Listed below are the mean nearest-neighbour distance, work function and maximum atomic spin moment of 7 films that contain chromium. The numbers come from calculations with r2SCAN as the method and VASP as the code.

\begin{tabular}{lrrrrr}
\hline
crystal & crystal structure & film & mean nearest-neighbour distance (Å) & work function (eV) & max. spin moment of an atom (μB) \\
\hline
Sr2CrO4(001) & I4/mmm & 6.3 Å & 2.12 & 3.08 & 2.0 \\
KCrS2(11-20) & R-3m & 3.6 Å & 2.52 & 3.46 & 3.1 \\
NaCrSe2(11-20) & R-3m & 5.5 Å & 2.59 & 4.37 & 3.4 \\
CrCuS2(11-20) & R3m & 3.5 Å & 2.22 & 5.08 & 3.2 \\
CrO2(100) & P4\_2/mnm & 6.6 Å & 1.84 & 6.64 & 2.5 \\
HfTiCrN3(010) & Imm2 & 8.6 Å & 2.09 & 2.77 & 3.4 \\
Nb2CrCN2(010) & Imm2 & 8.6 Å & 2.08 & 3.40 & 3.3 \\
\hline
\end{tabular}

In these data the maximum atomic spin moment does not follow the work function in any evident way.